### Work function and density of states near the Fermi level across films that contain nickel

For 12 films that contain nickel, the work function and density of states near the Fermi level given here were computed with PBEsol, using Quantum ESPRESSO. Structural relaxation was done separately, with PBE, prior to the calculations reported here.

```
crystal         crystal structure                     film  work function (eV)  DOS within 0.2 eV of the Fermi level (states/eV per atom)
Al2NiCuAg(001)                  –   9 Å, Ni at the surface               4.618                                                       0.36
NiPdSiGe(010)                   –  12 Å, Ge at the surface               4.806                                                       0.54
LaNiIrAs2(100)             P4/nmm                    8.7 Å               4.098                                                       0.65
Fe5Ni9Pt6(111)                  –  10 Å, Pt at the surface               5.491                                                       0.76
FeNi(101)                       –  10 Å, Fe at the surface               5.024                                                       0.91
Ni2Pd(111)                      –  12 Å, Pd at the surface               5.332                                                       1.52
NiPtRu2(110)                 P4mm                    3.8 Å               5.282                                                       1.56
NiSi(001)                       –  11 Å, Ni at the surface               4.778                                                       0.36
NiPt(110)                       –   8 Å, Pt at the surface               5.379                                                       1.66
Ni2SiGe(010)               P2_1/m                    6.8 Å               4.702                                                       0.45
NiPtSi2(010)               Pmn2_1                   10.8 Å               4.937                                                       0.33
FeNi3(111)             Cu3Au type                    8.2 Å               5.131                                                       0.86
```

There is a broad tendency for the density of states near the Fermi level to follow the work function, so that a larger work function mostly comes with a higher density of states near the Fermi level. Compare NiPtSi2(010) with LaNiIrAs2(100). The former has the larger work function, 4.937 eV against 4.098 eV, but its density of states near the Fermi level is lower, 0.33 states/eV per atom against 0.65 states/eV per atom.